Here we collect calculated values of the maximum shift of a host atom and defect formation energy for 19 oxygen interstitials. Every value comes from MACE-MPA-0+D3(BJ) calculations run in MACE.

| crystal | crystal structure | defect | max. shift of a host atom (Å) | defect formation energy (eV) |
|---|---|---|---|---|
| Al2O3 | R-3c | O interstitial, cell of 41 atoms | 0.74 | 9.2 |
| Ga2O3 | C2/m | O interstitial, cell of 31 atoms | 0.44 | 5.5 |
| BaSrZrTiO6 | F-43m | O interstitial, cell of 31 atoms | 0.54 | 3.0 |
| SiC | P6_3mc | O interstitial, −0.75% biaxial strain in the (0001) plane, cell of 33 atoms | 0.51 | 2.1 |
| ZrHfSi2O8 | Pm | O interstitial, cell of 25 atoms | 1.11 | 1.6 |
| Mg4SiSnO8 | F-43m | O interstitial, cell of 29 atoms | 0.73 | 1.5 |
| ZrHfO4 | P2_1 | O interstitial, cell of 25 atoms | 0.58 | 1.5 |
| SiGe5N8 | I-4 | O interstitial, cell of 29 atoms | 0.58 | 1.2 |
| TeO2 | P4_12_12 | O interstitial, cell of 25 atoms | 0.34 | 0.9 |
| LiNbO2 | P6_3/mmc | O interstitial, cell of 33 atoms | 0.26 | 0.4 |
| CdSe | zinc blende | O interstitial, cell of 33 atoms | 0.71 | 0.0 |
| ZnSe | zinc blende | O interstitial, cell of 33 atoms | 0.76 | −0.1 |
| Cu2O | Pn-3m | O interstitial, cell of 25 atoms | 0.39 | −0.6 |
| BiTe | P-3m1 | O interstitial, cell of 37 atoms | 0.40 | −0.8 |
| Bi2Sb2Te3Se3 | R3m | O interstitial, cell of 31 atoms | 0.49 | −0.9 |
| AgSbBr4 | P2/m | O interstitial, cell of 25 atoms | 1.53 | −0.9 |
| GaIn3Te4 | P3m1 | O interstitial, cell of 33 atoms | 0.43 | −1.2 |
| ZrHfS4 | P-3m1 | O interstitial, cell of 25 atoms | 0.94 | −1.5 |
| Al3Ga2InAs6 | Cm | O interstitial, cell of 25 atoms | 0.55 | −1.7 |

For the defect formation energy, the extremes are the O interstitial in Al2O3 (9.2 eV) and the O interstitial in Al3Ga2InAs6 (−1.7 eV), the former being the highest and the latter the lowest. In this table there is no clear relation between the maximum shift of a host atom and the defect formation energy. The 9 crystals that contain oxygen have a mean defect formation energy of 2.6 eV, the others a mean of −0.4 eV. The maximum shift of a host atom hardly separates the O interstitial in Al2O3 (0.74 Å) from the O interstitial in Mg4SiSnO8 (0.73 Å). The defect formation energy, by contrast, does: 9.2 eV against 1.5 eV. For the defects, which are neutral, the energies are quoted relative to exchanging atoms with the pure elements.